VASP 6.6.1 calculations with LDA provided the change in volume per atom, distance to the site's neighbours and maximum atomic spin moment of the 13 point defects in crystals that contain aluminium in the table.

```
crystal    crystal structure                      defect  change in volume (%)  mean distance to neighbours (Å)  max. spin moment of an atom (μB)
LuAlO3                   R32                     16.7% P                 19.28                             2.72                             0.322
GaAlN2                 P-4m2  Ge-doped, cell of 32 atoms                  5.32                             2.26                             0.267
LiAlO2                  R-3m  Cd-doped, cell of 64 atoms                  5.04                             2.27                             0.246
ScAlO3                   R3c  Sn-doped, cell of 40 atoms                  3.88                             2.14                             0.260
CsAlO2                 Fd-3m  Ge-doped, cell of 32 atoms                  2.54                             1.83                             0.172
Al2CdTe4                 I-4  Sb-doped, cell of 35 atoms                  1.86                             2.98                             0.173
ScAl5N6                   R3  Pb-doped, cell of 48 atoms                  1.67                             2.25                             0.156
AlN                 wurtzite   C-doped, cell of 36 atoms                  0.97                             1.94                             0.269
CrAl2Fe               P4/mmm  Mo-doped, cell of 32 atoms                  0.94                             2.77                             2.184
LiAlC2O6                 R-3   N-doped, cell of 40 atoms                  0.68                             1.30                             0.530
AlIn3O6                   R3  Cd-doped, cell of 40 atoms                  0.59                             2.25                             0.094
Al8Co3Ir5               Amm2                      10% Pd                  0.27                             2.57                             0.034
Mn2AlAg               P4/mmm                    6.25% Cu                 −0.08                             2.67                             2.577
```

Among the crystals listed, the distance to the site's neighbours gives no clear indication of the maximum atomic spin moment. LuAlO3 with 16.7% P and Mo-doped CrAl2Fe differ little in distance to the site's neighbours, 2.72 Å compared with 2.77 Å, but considerably in maximum atomic spin moment, 0.322 μB compared with 2.184 μB. The maximum atomic spin moment ranges from 0.034 μB for Al8Co3Ir5 with 10% Pd to 2.577 μB for Mn2AlAg with 6.25% Cu.